For 19 crystals of space group R3m, the table gives the elastic constant C33 and bulk modulus as calculated with PET-OMat-S in UPET.

| crystal | C33 (GPa) | bulk modulus (GPa) |
|---|---|---|
| ZnAlSbSe | 101.32 | 48.5 |
| CdHgS2 | 85.04 | 51.1 |
| Zn2Cd3SeS4 | 105.00 | 54.8 |
| TiNbPC | 321.53 | 191.6 |
| CaMgFe4O8 | 242.81 | 141.9 |
| Al7As5P2 | 143.58 | 71.2 |
| Y2Pt2SiTe | 132.97 | 87.3 |
| HfVMoC2 | 404.30 | 220.3 |
| Al2AsP | 147.76 | 73.8 |
| Zn5Te3Se2 | 88.76 | 46.0 |
| Cd4HgTe4Se | 61.42 | 35.4 |
| Al4As3P | 142.75 | 70.9 |
| In4As3P | 99.38 | 50.2 |
| Zn5TeSeS3 | 113.12 | 58.0 |
| InB6Sb7 | 84.17 | 64.6 |
| Na2Ta3MnO8 | 176.60 | 113.8 |
| Al3Fe3S4O4 | 199.21 | 108.7 |
| Y3Sc3InN7 | 334.74 | 166.7 |
| VSi4C5 | 450.44 | 202.8 |

The bulk modulus and the elastic constant C33 tend to increase together across the table. The tendency does not hold for InB6Sb7 and ZnAlSbSe: the bulk modulus of InB6Sb7 is higher (64.6 GPa against 48.5 GPa), but its elastic constant C33, 84.17 GPa, is lower than that of ZnAlSbSe, 101.32 GPa. For the 3 crystals that contain carbon, the elastic constant C33 averages 392.09 GPa. The remaining crystals average 141.16 GPa.